Computed minimum optical phonon frequency, maximum zone-centre phonon frequency without LO shift and mean nearest-neighbour distance for crystals of space group P4/nmm

This table brings together 16 crystals of space group P4/nmm and reports their minimum optical phonon frequency, maximum zone-centre phonon frequency without LO shift and mean nearest-neighbour distance, which we compute with MACE-MPA-0 in MACE.

```
crystal  min. optical phonon at Γ (cm⁻¹)  max. phonon at Γ, no LO shift (cm⁻¹)  mean nearest-neighbour distance (Å)
HfAg                              112.39                                151.03                               2.8877
TaSiAs                            104.66                                340.74                               2.6180
HfSiS                              95.58                                301.21                               2.6024
ZrCoP2                             93.37                                360.35                               2.4347
PtRh                               86.71                                204.73                               2.7154
YClO                               85.15                                484.60                               2.4747
TiAg                               85.10                                281.14                               2.8097
PtRu                               84.75                                189.51                               2.6793
TaRuGe                             73.24                                253.33                               2.5471
AgPt                               70.94                                154.73                               2.8147
LaBeSbO                            62.51                                469.92                               2.4690
LiSnP                              49.12                                329.41                               2.5163
PbClF                              33.77                                286.10                               2.7646
AgMo                              −34.28                                139.99                               2.7041
TiPtSiP                           −80.91                                284.60                               2.5882
As2Te2O                          −245.61                                295.36                               2.5224
```

Of all entries, HfAg shows the largest mean nearest-neighbour distance (2.8877 Å), while ZrCoP2 shows the smallest (2.4347 Å). The mean nearest-neighbour distance and the maximum zone-centre phonon frequency without LO shift mostly move in opposite directions in this table. One exception involves TaSiAs and TaRuGe. Although TaSiAs has the larger mean nearest-neighbour distance, with 2.6180 Å against 2.5471 Å, its maximum zone-centre phonon frequency without LO shift of 340.74 cm⁻¹ is higher than that of TaRuGe, 253.33 cm⁻¹. A further exception involves TiAg and PtRu. The mean nearest-neighbour distance of TiAg is larger than that of PtRu (2.8097 Å versus 2.6793 Å), but the maximum zone-centre phonon frequency without LO shift of TiAg, at 281.14 cm⁻¹, is higher than the 189.51 cm⁻¹ of PtRu. Whenever the table gives a negative phonon frequency, it represents an imaginary one, and the corresponding structure is not stable in this form.